Films with (010) faces and their calculated surface energy and mean nearest-neighbour distance

We collect here the surface energy and mean nearest-neighbour distance of 7 films with (010) faces. Each value was computed with PET-OMat-S using UPET.

\begin{tabular}{lrrrr}
\hline
crystal & crystal structure & film & surface energy (J/m²) & mean nearest-neighbour distance (Å) \\
\hline
LaTaO4(010) & P2/c & 11.3 Å & 0.524 & 1.995 \\
Al6SbAsP4(010) & Cm & 6.0 Å & 0.899 & 2.391 \\
HfTiO4(010) & P2\_12\_12 & 10.1 Å & 1.077 & 1.901 \\
NiPdSiGe(010) & Pmn2\_1 & 5.7 Å & 1.152 & 2.358 \\
GaNi2As(010) & Pmn2\_1 & 10.9 Å & 1.569 & 2.372 \\
Fe2NiPt(010) & C2/m & 4.0 Å & 2.116 & 2.446 \\
VWSi4(010) & Cmmm & 7.8 Å & 2.203 & 2.503 \\
\hline
\end{tabular}

Where the mean nearest-neighbour distance is larger, the surface energy is usually higher as well. A counterexample is found in Al6SbAsP4(010) and NiPdSiGe(010). With 2.391 Å against 2.358 Å, Al6SbAsP4(010) has the larger mean nearest-neighbour distance. With 0.899 J/m² against 1.152 J/m², its surface energy is still lower than that of NiPdSiGe(010). The mean nearest-neighbour distance ranges from 1.901 Å for HfTiO4(010) to 2.503 Å for VWSi4(010).